The data cover 9 crystals of three elements. Their electronic permittivity and band gap were computed in the unnamed plane-wave code at the r2SCAN+D3(BJ) level. A prior relaxation with PBE+D3(BJ) provided the structures for these calculations. The mean atomic mass follows directly from the formula of each crystal.

| crystal | structure | electronic relative permittivity | mean atomic mass (u) | band gap (eV) |
|---|---|---|---|---|
| WMoSe4 | P-6m2 | 13.02 | 99.28 | 0.902 |
| Sn2SeS3 | P3m1 | 7.99 | 68.76 | 0.908 |
| SnSeS | P3m1 | 8.86 | 76.58 | 1.040 |
| Sc2H3Br3 | R32 | 5.86 | 41.58 | 2.241 |
| Sc2I3Br3 | R3 | 4.51 | 88.79 | 2.388 |
| HfNCl | R-3m | 4.86 | 75.98 | 2.483 |
| BiAsF10 | P4/m | 2.22 | 39.49 | 2.940 |
| Sc2Br3F3 | R3 | 3.10 | 48.33 | 3.427 |
| Sc2Br3Cl3 | R3 | 3.57 | 54.50 | 3.450 |

Among these crystals, the electronic permittivity is highest for WMoSe4 (13.02). It is lowest for BiAsF10 (2.22). As a rule, a higher electronic permittivity comes with a smaller band gap. The trend is clear but not strict. Against the trend, the band gap of Sc2Br3Cl3 is larger than that of BiAsF10, at 3.450 eV against 2.940 eV. This holds although the electronic permittivity of Sc2Br3Cl3 is higher, at 3.57 against 2.22. Among the crystals, 3 contain selenium. Their mean electronic permittivity is 9.96, against 4.02 for the rest.